Calculations with PBE+D3 in VASP provided the density and mean nearest-neighbour distance of 7 crystals with the fluorite structure, which are listed in the table below. The mean atomic mass requires no calculation, since it is determined by the formula alone.

```
crystal  density (g/cm³)  mean nearest-neighbour distance (Å)  mean atomic mass (u)
MgF2               3.385                                 2.15                    21
SbO2               6.956                                 2.28                    51
CdF2               6.123                                 2.37                    50
CaF2               3.138                                 2.38                    26
SrF2               4.204                                 2.53                    42
BeCl2              2.513                                 2.58                    27
SrCl2              3.081                                 3.03                    53
```

For most pairs of crystals, the one with the larger mean nearest-neighbour distance has the lower density. One counterexample is CdF2, whose mean nearest-neighbour distance of 2.37 Å is larger than that of MgF2 (2.15 Å). Its density of 6.123 g/cm³ is nevertheless higher than the 3.385 g/cm³ found for MgF2. With 3.03 Å, the mean nearest-neighbour distance of SrCl2 is the largest in the table. That of MgF2, 2.15 Å, is the smallest.